Entries: 11 crystals that contain aluminium. Columns: volume per atom and maximum atomic spin moment, as calculated with PBE+U in VASP.

```
crystal,volume per atom (Å³),max. spin moment of an atom (μB)
VAlNiO4 (Imma),10.42,1.87
LiAlCoF6 (P-31c),10.49,2.82
VMn3Al2O8 (C2/m),10.96,4.58
Li2Mn2Al2O7 (P-31c),13.59,3.93
Na2Cr2Al2O7 (Cc),13.82,2.95
KAlNiF6 (Imma),14.13,1.84
Na4Al2CoO6 (Pnnm),15.19,2.73
GdAl10Ru2 (Cmcm),16.47,6.92
GdAl8Cd2Ir2 (Cmcm),17.21,6.93
Eu6Al16Pd7 (Fm-3m),19.18,6.77
Gd3Al2Pt2 (Pbcm),22.71,7.02
```

As a rule, though not without exceptions, a crystal with a larger volume per atom also has a larger maximum atomic spin moment. Not every pair follows this. For Na4Al2CoO6 the volume per atom is 15.19 Å³, for VMn3Al2O8 it is 10.96 Å³, yet the maximum atomic spin moment of Na4Al2CoO6, at 2.73 μB, is smaller than the 4.58 μB of VMn3Al2O8. KAlNiF6 against LiAlCoF6 breaks the tendency too. The volume per atom of KAlNiF6 is larger (14.13 Å³ vs. 10.49 Å³), but its maximum atomic spin moment, 1.84 μB, is smaller than the 2.82 μB of LiAlCoF6. Averaged over the 3 crystals that contain gadolinium, the maximum atomic spin moment is 6.96 μB, against 3.44 μB for the remaining ones. The maximum atomic spin moment is largest for Gd3Al2Pt2 and smallest for KAlNiF6, at 7.02 μB and 1.84 μB.